Crystals that contain tin: density and volume per atom

For 8 crystals that contain tin, the density and volume per atom were computed at the PBEsol level with VASP. The results are collected in the table. Unlike the other values, the mean atomic mass follows from the chemical formula.

```
crystal	structure	mean atomic mass (u)	density (g/cm³)	volume per atom (Å³)
Al7Sn	P4/mmm	38.4	3.6	17.622
SnSiO4	Cmmm	35.1	5.9	9.953
SiSnPb2P4	I-4	85.6	6.0	23.791
LiInSnO4	Pmc2_1	43.5	6.2	11.697
SnSiO3	R3m	39.0	6.5	9.957
SnPbSeS	P4/mmm	109.2	7.0	26.093
YAg2Sn	Heusler	105.8	8.5	20.603
SrSnPb2	P4/mmm	155.2	8.8	29.263
```

Among the crystals listed, SrSnPb2 has the highest density, at 8.8 g/cm³, and Al7Sn the lowest, at 3.6 g/cm³. Where the density is higher, the mean atomic mass is, as a rule, higher too.

An exception is formed by SnSiO3 and SiSnPb2P4: the density of SnSiO3 (6.5 g/cm³) is higher than that of SiSnPb2P4 (6.0 g/cm³), yet its mean atomic mass (39.0 u) is lower than that of SiSnPb2P4 (85.6 u). That SiSnPb2P4 is less dense than SnSiO3 in spite of its heavier atoms is due to the space those atoms occupy. The volume per atom is 23.791 Å³, compared with 9.957 Å³ for SnSiO3, and since density is the mean atomic mass divided by the volume per atom, this is sufficient to make SiSnPb2P4 the less dense crystal. The mean atomic mass is 35.1 u for SnSiO4 and 85.6 u for SiSnPb2P4, a clear difference, even though the density is almost the same (5.9 g/cm³ and 6.0 g/cm³).